Crystals that contain molybdenum and their calculated density of states near the Fermi level and Fermi velocity

Listed below are the density of states near the Fermi level and Fermi velocity of 12 crystals that contain molybdenum. The numbers come from calculations with r2SCAN as the method and the unnamed code as the code. All calculations start from structures that were relaxed earlier with PBEsol. Unlike the other columns, the mean atomic mass needs no calculation. It is fixed by the chemical formula.

| crystal | DOS within 0.2 eV of the Fermi level (states/eV per atom) | mean atomic mass (u) | mean Fermi velocity (×10⁵ m/s) |
|---|---|---|---|
| NbMoN2 (P-3m1) | 0.38 | 54.2 | 6.279 |
| TaWMo (Fmm2) | 0.45 | 153.6 | 7.828 |
| WMo2 (Fmmm) | 0.51 | 125.2 | 7.774 |
| CrMoN2 (Cm) | 0.53 | 44.0 | 3.945 |
| CrMoN2 (P-3m1) | 0.62 | 44.0 | 4.691 |
| MoSiC2 (P-4m2) | 0.66 | 37.0 | 3.937 |
| CuMo (R-3m) | 0.68 | 79.7 | 6.152 |
| IrMo (P-3m1) | 0.72 | 144.1 | 5.212 |
| RhMo (R-3m) | 0.85 | 99.4 | 6.333 |
| ErNbMo2 (P2/m) | 0.89 | 113.0 | 4.380 |
| TiMo (Cmmm) | 1.09 | 71.9 | 4.744 |
| NiMo (R-3m) | 1.14 | 77.3 | 4.452 |

Of all crystals in the table, TaWMo has the highest Fermi velocity, at 7.828 ×10⁵ m/s, and MoSiC2 the lowest, at 3.937 ×10⁵ m/s. Crystals with a higher Fermi velocity tend to have a higher mean atomic mass as well.

The Fermi velocity of NbMoN2 is higher than that of ErNbMo2, 6.279 ×10⁵ m/s compared with 4.380 ×10⁵ m/s, and still its mean atomic mass is lower: 54.2 u for NbMoN2, 113.0 u for ErNbMo2. The tendency is broken by RhMo and IrMo as well. Here the higher Fermi velocity belongs to RhMo, 6.333 ×10⁵ m/s as opposed to 5.212 ×10⁵ m/s, whereas the mean atomic mass is lower for RhMo (99.4 u) than for IrMo (144.1 u).